For 8 crystals that contain oxygen, the table gives the formation energy and mean nearest-neighbour distance as calculated with SevenNet-0+D3(BJ). The calculations were run in SevenNet. Unlike the other columns, the mean atomic mass needs no calculation, since it is fixed by the formula alone.

| crystal | structure | formation energy (eV/atom) | mean nearest-neighbour distance (Å) | mean atomic mass (u) |
|---|---|---|---|---|
| LaY5Nb2O14 | C2/m | -3.38 | 2.1093 | 45 |
| Ba2HfTiO6 | Amm2 | -3.36 | 2.1383 | 60 |
| BaSrTi2O6 | Amm2 | -3.25 | 2.0734 | 42 |
| Y2TaNbO8 | P-1 | -3.17 | 2.0268 | 48 |
| GdAl2GaO6 | Cm | -2.74 | 1.8609 | 38 |
| GeSnO4 | P2_1/c | -1.76 | 1.9315 | 43 |
| AlInCu2O4 | P2/m | -1.59 | 1.8984 | 42 |
| Bi3SbO7 | P-1 | -1.46 | 2.1118 | 78 |

Looking at the mean nearest-neighbour distance column, Ba2HfTiO6 comes out on top with 2.1383 Å and GdAl2GaO6 at the bottom with 1.8609 Å. In this table, a larger mean nearest-neighbour distance mostly goes along with a higher mean atomic mass. One exception is BaSrTi2O6 compared with GeSnO4: its mean nearest-neighbour distance is larger, 2.0734 Å against 1.9315 Å, but its mean atomic mass of 42 u is lower than the 43 u of GeSnO4. Although LaY5Nb2O14 and Bi3SbO7 are close in mean nearest-neighbour distance (2.1093 Å and 2.1118 Å), their mean atomic mass is clearly not the same, at 45 u for LaY5Nb2O14 and 78 u for Bi3SbO7.